The table lists distance to the site's neighbours and change in volume per atom for 7 chromium-doped crystals, calculated with r2SCAN+rVV10 in the unnamed plane-wave code.

```
crystal,crystal structure,defect,mean distance to neighbours (Å),change in volume (%)
InN,wurtzite,"Cr-doped, cell of 48 atoms",1.8982,-1.1
MoS2,P6_3/mmc,"Cr-doped, cell of 24 atoms",2.3243,-1.2
WMoTe2S2,P-6m2,"Cr-doped, −1.6% biaxial strain in the (0001) plane, cell of 24 atoms",2.3947,-0.5
SnS2,CdI2 type,"Cr-doped, cell of 27 atoms",2.4356,-3.6
HfS2,CdI2 type,"Cr-doped, cell of 27 atoms",2.4511,-3.2
WSe2,P6_3/mmc,"Cr-doped, cell of 24 atoms",2.4573,-0.9
NbWSe4,P-6m2,"Cr-doped, cell of 24 atoms",2.5252,-0.7
```

Cr-doped NbWSe4 has the largest distance to the site's neighbours (2.5252 Å), Cr-doped InN the smallest distance to the site's neighbours (1.8982 Å). Change in volume per atom and distance to the site's neighbours show no clear relation in this table. The 3 crystals that contain tungsten have a mean distance to the site's neighbours of 2.4591 Å, the others one of 2.2773 Å.